## Table of substitution energy and gap between filled and empty levels for point defects in crystals that contain aluminium

For 9 point defects in crystals that contain aluminium, I calculated the substitution energy and gap between filled and empty levels with r2SCAN+D3(BJ) in VASP 6.6.1, and the results are in the table below.

```
crystal      crystal structure                      defect  substitution energy (eV)  gap between filled and empty levels (eV)
AlGa7Se5S3                P3m1  In-doped, cell of 48 atoms                      0.10                                       1.6
AlClO                     Pmmn   F-doped, cell of 24 atoms                      3.42                                       1.7
Al8Se7S                     Pm  Sb-doped, cell of 32 atoms                      3.04                                       0.0
ScAlSe3                   P3m1  Sn-doped, cell of 35 atoms                      2.24                                       0.3
AlSe                     P-6m2   S-doped, cell of 32 atoms                     -0.43                                       1.5
Al3Ga5Se8                 P3m1  Cd-doped, cell of 64 atoms                      1.33                                       0.1
Al4Se3S                   P3m1  Ge-doped, cell of 32 atoms                      2.04                                       0.0
Mg2Al2Se5                P-3m1  In-doped, cell of 36 atoms                      0.81                                       1.6
Al3Ga5Se4S4               P3m1   P-doped, cell of 48 atoms                      2.09                                       0.0
```

The substitution energy and the gap between filled and empty levels don't seem to be related in any clear way here. For the defects, I assumed neutral charge, with energies given for exchange of atoms with the pure elements.